### Mean nearest-neighbour distance, electron affinity and band gap of films with (11-20) faces

Here we collect 9 films with (11-20) faces. For each, the mean nearest-neighbour distance, electron affinity and band gap were calculated with r2SCAN, using the unnamed plane-wave code.

```
crystal,crystal structure,film,mean nearest-neighbour distance (Å),electron affinity (eV),band gap (eV)
La2O3(11-20),P-3m1,5.9 Å,2.3070,1.00,2.8
BN(11-20),wurtzite,5.1 Å,1.4601,2.27,4.6
GaAlN2(11-20),R3m,9.4 Å,1.8588,3.36,2.5
InCdSbS(11-20),R3m,6.6 Å,2.5889,3.89,1.4
Ga2SbAs(11-20),P3m1,10.6 Å,2.4859,3.91,1.1
ZnAl4As4Se(11-20),R3m,8.0 Å,2.4085,4.02,1.6
CoAgO2(11-20),P6_3/mmc,7.1 Å,1.9126,4.48,0.3
In5P3N2(11-20),R3m,7.8 Å,2.2777,4.50,0.9
Ge2Pb3Te5(11-20),–,"11 Å, Ge at the surface",3.0375,4.61,0.2
```

The electron affinity ranges from 1.00 eV for La2O3(11-20) up to 4.61 eV for Ge2Pb3Te5(11-20). Crystals with a larger electron affinity mostly have a smaller band gap, although this is a tendency rather than a strict rule. Compare BN(11-20) with La2O3(11-20). Although the electron affinity of BN(11-20) (2.27 eV) is larger than that of La2O3(11-20) (1.00 eV), the band gap of BN(11-20) (4.6 eV) is larger than that of La2O3(11-20) (2.8 eV).